Calculated band gap, maximum atomic spin moment and volume per atom of crystals of space group P1

Here I report calculated band gap, maximum atomic spin moment and volume per atom for 7 crystals of space group P1. All values come from PBEsol calculations carried out in the unnamed plane-wave code.

| crystal | band gap (eV) | max. spin moment of an atom (μB) | volume per atom (Å³) |
|---|---|---|---|
| Ti2NbVO8 | 0.00 | 1.1 | 10.58 |
| HfTiV2O8 | 0.00 | 0.7 | 10.61 |
| HfMn3Fe3Si5Ge | 0.00 | 1.5 | 12.32 |
| Co6PtRh4Ir | 0.00 | 1.9 | 12.35 |
| CoCuAgRh | 0.00 | 1.8 | 13.19 |
| MgHf2CdFe4Re4 | 0.00 | 1.4 | 14.89 |
| FeGe2Te2Se | 0.00 | 2.9 | 22.41 |

Crystals with a larger volume per atom tend to have a larger maximum atomic spin moment as well. Compare MgHf2CdFe4Re4 and Co6PtRh4Ir. The volume per atom of MgHf2CdFe4Re4 is larger (14.89 Å³ against 12.35 Å³), but its maximum atomic spin moment is smaller (1.4 μB against 1.9 μB), contrary to the tendency. I find the largest volume per atom for FeGe2Te2Se and the smallest for Ti2NbVO8, at 22.41 Å³ and 10.58 Å³ respectively.